This table holds calculated formation energy and lattice parameter a for 14 crystals of space group P-43m that contain platinum. The method is r2SCAN, the unnamed program.

```
crystal      formation energy (eV/atom)  a (Å)
Ti4Ni3PtGe4                     -0.7919   5.71
Pt4Si5Ge3                       -0.3469   5.86
Pt4Si3Ge5                       -0.3053   5.93
Ti4Pd3PtGe4                     -0.7535   5.93
AlGa7Pt4                        -0.6805   5.93
Ti4PdPt3Ge4                     -0.9037   5.94
Hf4PdPt3Ge4                     -0.9962   6.13
Zr4PdPt3Ge4                     -1.0597   6.16
Ga3In5Pt4                       -0.5717   6.24
Y4Pt4Ge3Sn                      -1.0301   6.47
Y4Pt4GeSn3                      -1.0980   6.57
Y3ScPt4Bi4                      -1.1447   6.65
La4Pt4BiSb3                     -1.2636   6.86
La4Pt4Bi3Sb                     -1.2005   6.91
```

The lattice parameter a ranges from 5.71 Å for Ti4Ni3PtGe4 to 6.91 Å for La4Pt4Bi3Sb. In most cases, the crystals with the higher formation energy have the smaller lattice parameter a. Compare Pt4Si3Ge5 with Ti4Ni3PtGe4: formation energy -0.3053 eV/atom against -0.7919 eV/atom, lattice parameter a 5.93 Å against 5.71 Å. The formation energy of Pt4Si3Ge5 is higher, and still its lattice parameter a is larger. In the series Ti4PdPt3Ge4 5.94 Å, Zr4PdPt3Ge4 6.16 Å, Hf4PdPt3Ge4 6.13 Å, one element moves down its group, but the lattice parameter a does not change in one direction throughout. The 3 crystals that contain bismuth have a mean lattice parameter a of 6.81 Å, the others one of 6.08 Å.